Each row gives the minimum direct gap and electron affinity of one of 7 films with (11-20) faces, as calculated with HSE06 in VASP 6.6.1. The geometries come from a prior relaxation with r2SCAN.

```
crystal           crystal structure   film  minimum direct gap (eV)  electron affinity (eV)
MgZnO2(11-20)                  P3m1  4.9 Å                      3.8                     2.9
ZnHg4Te5(11-20)                 R3m  9.1 Å                      1.5                     4.0
CdHgSeS(11-20)                 P3m1  8.5 Å                      2.1                     4.2
MgZn2Se3(11-20)                P3m1  4.1 Å                      3.5                     3.0
RbSrCO3F(11-20)               P-6m2  5.3 Å                      5.0                     1.4
B3AsP2(11-20)                  P3m1  6.5 Å                      1.5                     4.8
Al3Ga2As5(11-20)                R3m  8.0 Å                      2.2                     3.9
```

Where the electron affinity is larger, the minimum direct gap is mostly smaller. Compare CdHgSeS(11-20) with ZnHg4Te5(11-20): electron affinity 4.2 eV against 4.0 eV, minimum direct gap 2.1 eV against 1.5 eV. The electron affinity of CdHgSeS(11-20) is larger, yet its minimum direct gap is larger.